## Computed maximum zone-centre phonon frequency without LO shift, shear modulus and bulk modulus of crystals that contain copper

For 20 crystals that contain copper we calculated the maximum zone-centre phonon frequency without LO shift, shear modulus and bulk modulus with PET-MAD-S 1.6 in UPET, and the results are gathered in the table below. The mean atomic mass in the table was not calculated but simply worked out from each formula.

| crystal | structure | max. phonon at Γ, no LO shift (cm⁻¹) | shear modulus (GPa) | bulk modulus (GPa) | mean atomic mass (u) |
|---|---|---|---|---|---|
| LaCuNCl | R3m | 671.74 | 11.5 | 63.1 | 63 |
| NaCuAs | P6_3/mmc | 269.67 | 17.2 | 45.6 | 54 |
| AlGaCuSe4 | I-4 | 345.25 | 18.8 | 41.3 | 68 |
| CuAg2Sn | P2_1/m | 167.28 | 21.5 | 87.5 | 99 |
| LiCdCu2 | P6_3/mmc | 415.92 | 21.6 | 68.5 | 62 |
| Zn2Cu3 | R-3m | 237.02 | 22.5 | 110.1 | 64 |
| Cu2Ag3PdSn2 | Pm | 179.63 | 22.8 | 92.7 | 99 |
| LiCu2SbS4 | I-42m | 382.32 | 23.4 | 56.7 | 48 |
| CuAuSn2 | R-3 | 208.63 | 24.0 | 82.2 | 124 |
| AlCu2Ag | P3m1 | 278.06 | 28.2 | 120.2 | 65 |
| CaCuAs | I4_1md | 226.20 | 35.6 | 63.4 | 60 |
| LuYCuOs | F-43m | 175.98 | 37.4 | 104.9 | 129 |
| CoCuSeO | R3m | 659.68 | 37.7 | 121.7 | 54 |
| Al2CuAu | P2_1/m | 345.83 | 40.6 | 101.0 | 79 |
| MgCuP | P4/nmm | 347.14 | 47.9 | 93.6 | 40 |
| CaCuN | P6_3/mmc | 288.46 | 50.9 | 111.7 | 39 |
| Cu5Mo | P6_322 | 241.54 | 51.4 | 164.2 | 69 |
| ScAl8Cu4 | I4/mmm | 394.42 | 55.5 | 102.7 | 40 |
| AlCuAgIr | P3m1 | 388.35 | 68.0 | 147.4 | 98 |
| Cu2Ir | CdI2 type | 239.66 | 86.3 | 183.9 | 106 |

Sorting the table by bulk modulus shows the shear modulus mostly rising with it, so crystals with a higher bulk modulus usually have a higher shear modulus. Zn2Cu3 and CaCuAs break the pattern: Zn2Cu3 has the higher bulk modulus of the two (110.1 GPa versus 63.4 GPa), and still its shear modulus (22.5 GPa) is lower than that of CaCuAs (35.6 GPa). Looking at the bulk modulus, the values span from 41.3 GPa for AlGaCuSe4 to 183.9 GPa for Cu2Ir.